**Maximum zone-centre phonon frequency without LO shift and shear modulus of crystals that contain cadmium**

We report the maximum zone-centre phonon frequency without LO shift and shear modulus of 8 crystals that contain cadmium, calculated at the SevenNet-0 level with SevenNet.

```json
[
  {"crystal": "Al4Cd", "structure": "R-3m", "max. phonon at Γ, no LO shift (cm⁻¹)": 261.9, "shear modulus (GPa)": 12},
  {"crystal": "MgZn2CdS4", "structure": "P3m1", "max. phonon at Γ, no LO shift (cm⁻¹)": 331.6, "shear modulus (GPa)": 22},
  {"crystal": "Mg3CdCu4O8", "structure": "Amm2", "max. phonon at Γ, no LO shift (cm⁻¹)": 556.9, "shear modulus (GPa)": 38},
  {"crystal": "Zn2In2CdO6", "structure": "R3m", "max. phonon at Γ, no LO shift (cm⁻¹)": 612.9, "shear modulus (GPa)": 35},
  {"crystal": "Be3CdTe2S2", "structure": "Cmm2", "max. phonon at Γ, no LO shift (cm⁻¹)": 486.5, "shear modulus (GPa)": 21},
  {"crystal": "ZnAl4CdO8", "structure": "Cm", "max. phonon at Γ, no LO shift (cm⁻¹)": 728.8, "shear modulus (GPa)": 42},
  {"crystal": "Cd3PbSe4", "structure": "R3m", "max. phonon at Γ, no LO shift (cm⁻¹)": 175.9, "shear modulus (GPa)": 9},
  {"crystal": "Cd2SbBr", "structure": "P3m1", "max. phonon at Γ, no LO shift (cm⁻¹)": 176.7, "shear modulus (GPa)": 6}
]
```

The shear modulus and the maximum zone-centre phonon frequency without LO shift broadly rise together: where the shear modulus is higher, the maximum zone-centre phonon frequency without LO shift is mostly higher. The trend does not hold for MgZn2CdS4 and Be3CdTe2S2. Although MgZn2CdS4 has the higher shear modulus (22 GPa versus 21 GPa), its maximum zone-centre phonon frequency without LO shift of 331.6 cm⁻¹ is lower than the 486.5 cm⁻¹ of Be3CdTe2S2. On average, the shear modulus is 38 GPa for the 3 crystals that contain oxygen and 14 GPa for the others.

Some of the crystals considered here exist only on paper, and calculations like these cannot show whether all of them can be made.